The 15 crystals that contain zinc in the table were treated with PBEsol in VASP 6.6.1, and their Debye temperature, elastic constant C11, minimum direct gap and longitudinal speed of sound are given as calculated.

```
crystal,elastic Debye temperature (K),C11 (GPa),minimum direct gap (eV),longitudinal speed of sound (km/s)
Mg4ZnO5 (I4/m),802.6,300.2,3.84,8.60
ZnAl2O4 (spinel),744.0,291.9,3.97,8.62
CaZnO2 (I4_1/amd),523.0,200.3,3.02,6.66
CaZnC2O6 (R-3),514.1,198.3,4.93,6.68
ZnGa4CdO8 (F-43m),480.5,229.9,2.02,6.47
ZnBeS2 (P6_3mc),468.0,142.9,3.16,6.50
Ta2Zn2O7 (Fd-3m),452.8,271.7,1.89,5.70
Mg2ZnCdS4 (R-3m),409.3,142.7,1.45,5.83
Mg2Zn3SeS4 (I-4m2),306.9,110.5,2.30,5.23
Zn3CdSe2S2 (R3m),270.6,106.5,1.21,4.51
Zn2HgS3 (R3m),256.6,100.1,0.67,4.30
Zn3HgSe2S2 (P3m1),249.6,99.9,0.67,4.18
ZnGa2Te4 (I-4),207.1,52.7,1.10,3.33
ZnCd2Te3 (P3m1),176.3,68.0,0.65,3.36
ZnIn2Te4 (I-4),174.3,43.4,0.85,2.97
```

ZnAl2O4 has the highest longitudinal speed of sound in the table, at 8.62 km/s, and ZnIn2Te4 the lowest, at 2.97 km/s. Crystals with a higher longitudinal speed of sound tend to have a higher Debye temperature as well. The trend does not hold for ZnAl2O4 relative to Mg4ZnO5. The longitudinal speed of sound is higher for ZnAl2O4 (8.62 km/s) than for Mg4ZnO5 (8.60 km/s), while the Debye temperature is lower for ZnAl2O4 (744.0 K) than for Mg4ZnO5 (802.6 K). Averaged over the 3 crystals that contain tellurium, the longitudinal speed of sound is 3.22 km/s, against 6.11 km/s for the rest.